This table covers 17 point defects in crystals that contain titanium. The columns give change in volume per atom and distance to the site's neighbours, calculated with PET-OMat-S in UPET.

\begin{tabular}{lrrrr}
\hline
crystal & crystal structure & defect & change in volume (\%) & mean distance to neighbours (Å) \\
\hline
Zr2TiN3 & P2/m & Hf-doped, cell of 24 atoms & -0.2 & 2.2598 \\
Ti3Au & Pm-3n & Pd-doped, cell of 64 atoms & -0.2 & 2.8385 \\
ScTiC2 & R-3m & 14.3\% Hf & -0.1 & 2.2908 \\
TiAs & P6\_3/mmc & Ge-doped, cell of 32 atoms & 0.0 & 2.5577 \\
Ti2NbAl12Mo & Pmmm & Ge-doped, cell of 32 atoms & 0.1 & 2.8061 \\
TiMoP2 & Imm2 & Cl-doped, cell of 36 atoms & 0.3 & 2.5363 \\
Ti4Si7Ge & C2 & Ta-doped, cell of 24 atoms & 0.5 & 2.8699 \\
TiSi & Cmmm & 6.25\% Ge & 0.8 & 2.7913 \\
Ti2GaC & P6\_3/mmc & 12.5\% B & 1.0 & 2.1590 \\
HfTiO4 & P2\_1/m & 12.5\% F & 1.0 & 2.0381 \\
Ti4Si3Ge & P2/m & 12.5\% Ta & 1.1 & 2.8376 \\
TiTaAlC & P-3m1 & In-doped, cell of 32 atoms & 1.1 & 3.0185 \\
Ti2Al3Co3 & R3m & 8.33\% Cd & 1.5 & 2.8706 \\
Ti & hcp & 6.25\% Hf & 1.8 & 2.9533 \\
TiO2 & I4/m & Hf-doped, cell of 36 atoms & 1.8 & 1.9959 \\
HfTiBN & R3m & 14.3\% Se & 3.8 & 2.5250 \\
ZrTiC2 & R-3m & 25\% P & 11.1 & 2.5942 \\
\hline
\end{tabular}

In this table, the distance to the site's neighbours does not follow the change in volume per atom in any clear way.